### Calculated electron affinity, ionisation energy and minimum direct gap for films with (100) faces

The table lists electron affinity, ionisation energy and minimum direct gap for 13 films with (100) faces, calculated with PBE+D3(BJ) in CP2K 2026.2. These calculations use structures previously relaxed with PBE.

<table>
<tr><th>crystal</th><th>crystal structure</th><th>film</th><th>electron affinity (eV)</th><th>ionisation energy (eV)</th><th>minimum direct gap (eV)</th></tr>
<tr><td>Ga2O3(100)</td><td>C2/m</td><td>18.2 Å</td><td>5.2</td><td>7.1</td><td>1.949</td></tr>
<tr><td>Ag2IBr(100)</td><td>P4/nmm</td><td>8.6 Å</td><td>4.2</td><td>5.8</td><td>1.516</td></tr>
<tr><td>CsLiTeO4(100)</td><td>I-4</td><td>6.0 Å</td><td>2.6</td><td>5.7</td><td>3.103</td></tr>
<tr><td>ZnGeN2(100)</td><td>Pna2_1</td><td>11.0 Å</td><td>4.5</td><td>5.5</td><td>1.041</td></tr>
<tr><td>GaInN2(100)</td><td>Pmn2_1</td><td>8.5 Å</td><td>4.7</td><td>5.5</td><td>0.736</td></tr>
<tr><td>Bi2Se3(100)</td><td>Pnma</td><td>11.7 Å</td><td>4.4</td><td>5.4</td><td>1.074</td></tr>
<tr><td>Al5P4N(100)</td><td>Imm2</td><td>5.6 Å</td><td>4.9</td><td>5.3</td><td>0.484</td></tr>
<tr><td>Mg2ZnO3(100)</td><td>C2/m</td><td>12.8 Å</td><td>2.9</td><td>5.3</td><td>2.482</td></tr>
<tr><td>Zn5TeSe2S2(100)</td><td>I-4m2</td><td>8.1 Å</td><td>3.8</td><td>5.3</td><td>1.487</td></tr>
<tr><td>LaLuO3(100)</td><td>Pnma</td><td>12.0 Å</td><td>2.1</td><td>5.2</td><td>3.124</td></tr>
<tr><td>Al2In3Sb3As2(100)</td><td>Imm2</td><td>4.4 Å</td><td>3.9</td><td>4.9</td><td>1.046</td></tr>
<tr><td>AlIn4P5(100)</td><td>I-4</td><td>18.5 Å</td><td>3.4</td><td>4.4</td><td>1.088</td></tr>
<tr><td>LaCuSO(100)</td><td>P4/nmm</td><td>6.0 Å</td><td>2.7</td><td>3.6</td><td>1.526</td></tr>
</table>

The minimum direct gap ranges from 0.484 eV for Al5P4N(100) to 3.124 eV for LaLuO3(100). The minimum direct gap tends to fall as the electron affinity rises, with some exceptions.

Not every pair follows this. For Ga2O3(100) the electron affinity is 5.2 eV, for Al2In3Sb3As2(100) it is 3.9 eV, yet the minimum direct gap of Ga2O3(100), at 1.949 eV, is larger than the 1.046 eV of Al2In3Sb3As2(100). Mean minimum direct gap: 2.437 eV for the 5 crystals that contain oxygen, 1.059 eV for the rest.